Below are surface energy and mean nearest-neighbour distance for 12 films with (100) faces. All numbers come from our own PET-OMat-S calculations in UPET 0.3.1.

```
crystal	crystal structure	film	surface energy (J/m²)	mean nearest-neighbour distance (Å)
HfNiGe2(100)	Pmn2_1	5.8 Å	1.181	2.50
TiAl4Mo(100)	P2/m	6.1 Å	1.536	2.68
Nb5W2(100)	I4/mmm	6.4 Å	2.728	2.71
Ni3Cu4(100)	C2/m	12.3 Å	1.916	2.46
Ga2BAs3(100)	Imm2	3.8 Å	0.454	2.17
Rh5Ru(100)	C2/m	17.0 Å	2.404	2.66
W2Mo3(100)	C2/m	12.8 Å	2.977	2.64
GaSbP2(100)	Ima2	9.6 Å	0.610	2.43
SmPtSi3(100)	I4mm	4.3 Å	0.982	2.55
CoPtSiGe(100)	Pmn2_1	3.5 Å	1.168	2.35
CoPdGe(100)	P4/nmm	7.1 Å	1.477	2.41
BaNi2As2(100)	I4/mmm	4.2 Å	0.537	2.47
```

The mean nearest-neighbour distance and the surface energy tend to rise together here: a larger mean nearest-neighbour distance usually comes with a higher surface energy. Compare SmPtSi3(100) with Ni3Cu4(100): the mean nearest-neighbour distance of SmPtSi3(100) is larger (2.55 Å against 2.46 Å), and still its surface energy is lower, at 0.982 J/m² against 1.916 J/m². The surface energy is highest for W2Mo3(100) (2.977 J/m²) and lowest for Ga2BAs3(100) (0.454 J/m²). Ni3Cu4(100) and BaNi2As2(100) have nearly the same mean nearest-neighbour distance (2.46 Å and 2.47 Å), but their surface energy differs clearly: 1.916 J/m² against 0.537 J/m².